Here we look at 7 crystals of space group Pm that contain nitrogen. Their band gaps, as listed below, are results of calculations with optB88-vdW, performed in VASP 6.6.1. Before these calculations were made, the structures were relaxed with PBE. We should point out that the mean atomic mass is simply obtained from the formula and was not calculated.

| crystal | band gap (eV) | mean atomic mass (u) |
|---|---|---|
| Sc3GaN4 | 1.20 | 33 |
| Si3Ge2SnN8 | 2.32 | 33 |
| Si4GeSnN8 | 2.59 | 30 |
| Sc2AlGaN4 | 2.70 | 30 |
| ScAl2GaN4 | 2.90 | 28 |
| Si3Ge3N8 | 2.98 | 30 |
| GaAl3N4 | 3.45 | 26 |

The band gap ranges from 1.20 eV for Sc3GaN4 to 3.45 eV for GaAl3N4. When we compare band gap and mean atomic mass, we find that they tend to move in opposite directions: a larger band gap mostly goes with a lower mean atomic mass. Not every crystal fits this picture. For Si3Ge3N8 the band gap is 2.98 eV, which is larger than the 2.90 eV of ScAl2GaN4, but for ScAl2GaN4 the mean atomic mass is 28 u, and that of Si3Ge3N8, 30 u, is higher. The 3 crystals that contain aluminium have a mean band gap of 3.02 eV, while the others have a mean of 2.27 eV.